### Computed density, formation energy and volume per atom of crystals that contain germanium

The table lists density, formation energy and volume per atom for 10 crystals that contain germanium, calculated at the revPBE+D3(BJ) level with VASP. The mean atomic mass requires no calculation beyond the formula.

| crystal | structure | density (g/cm³) | formation energy (eV/atom) | volume per atom (Å³) | mean atomic mass (u) |
|---|---|---|---|---|---|
| Si3GeO8 | P3m1 | 2.15 | -2.300 | 18.35 | 23.74 |
| SiGeO4 | P6_3mc | 2.34 | -1.961 | 19.52 | 27.45 |
| SiGe3O8 | P3m1 | 2.49 | -1.607 | 20.76 | 31.16 |
| GeO2 | P6_3/mmc | 2.62 | -1.274 | 22.09 | 34.88 |
| Ge3Sn3N8 | R3 | 6.21 | 0.149 | 13.10 | 49.01 |
| SrCa2Ga3Ge3H3 | R3 | 4.75 | -0.511 | 17.43 | 49.82 |
| Sr2CaGa3Ge3H3 | R3 | 4.95 | -0.522 | 18.04 | 53.78 |
| SiGe3 | P3m1 | 4.62 | 0.030 | 22.13 | 61.49 |
| Ge3Sn | P3m1 | 5.37 | 0.049 | 26.04 | 84.15 |
| Ge3Pb | P3m1 | 6.38 | 0.241 | 27.65 | 106.27 |

The density is highest for Ge3Pb, at 6.38 g/cm³, and lowest for Si3GeO8, at 2.15 g/cm³. Where the density is higher, the formation energy is usually higher too. Counter to this, the formation energy of Sr2CaGa3Ge3H3 (-0.522 eV/atom) is lower than that of SiGe3 (0.030 eV/atom), although Sr2CaGa3Ge3H3 has the higher density (4.95 g/cm³ against 4.62 g/cm³).